Calculated electron affinity, ionisation energy and band gap of films that contain arsenic

Table 1 lists the electron affinity, ionisation energy and band gap of 8 films that contain arsenic. I calculated all values with PBEsol in the unnamed code.

| crystal | crystal structure | film | electron affinity (eV) | ionisation energy (eV) | band gap (eV) |
|---|---|---|---|---|---|
| Al4SbAsP2(11-20) | R3m | 10.0 Å | 4.67 | 5.011 | 0.338 |
| Ga5AsP4(11-20) | R3m | 7.8 Å | 4.21 | 5.276 | 1.065 |
| AlAs(10-10) | – | 14 Å, As at the surface | 3.96 | 5.372 | 1.408 |
| Ga5Sb3As2(100) | Imm2 | 4.2 Å | 3.89 | 4.988 | 1.103 |
| Al2InAs2P(100) | I-4m2 | 4.1 Å | 3.77 | 5.305 | 1.535 |
| Si3As3N(0001) | P6_3/m | 3.8 Å | 3.69 | 5.791 | 2.096 |
| BaMg2As2(11-20) | P-3m1 | 11.2 Å | 3.03 | 4.044 | 1.012 |
| Ba2MgAs2(100) | Cmc2_1 | 9.1 Å | 2.72 | 3.295 | 0.571 |

Crystals with a higher ionisation energy tend to have a larger band gap as well, although the trend is not strict. I find a departure from this tendency in Al4SbAsP2(11-20) and BaMg2As2(11-20). The ionisation energy is 5.011 eV for Al4SbAsP2(11-20) and 4.044 eV for BaMg2As2(11-20), so it is higher for Al4SbAsP2(11-20), yet the band gap of Al4SbAsP2(11-20), 0.338 eV, is smaller than the 1.012 eV of BaMg2As2(11-20). I find the highest ionisation energy for Si3As3N(0001) (5.791 eV) and the lowest ionisation energy for Ba2MgAs2(100) (3.295 eV). Although the ionisation energy is almost equal for Al4SbAsP2(11-20) (5.011 eV) and Ga5Sb3As2(100) (4.988 eV), the band gap is 0.338 eV for the former and 1.103 eV for the latter.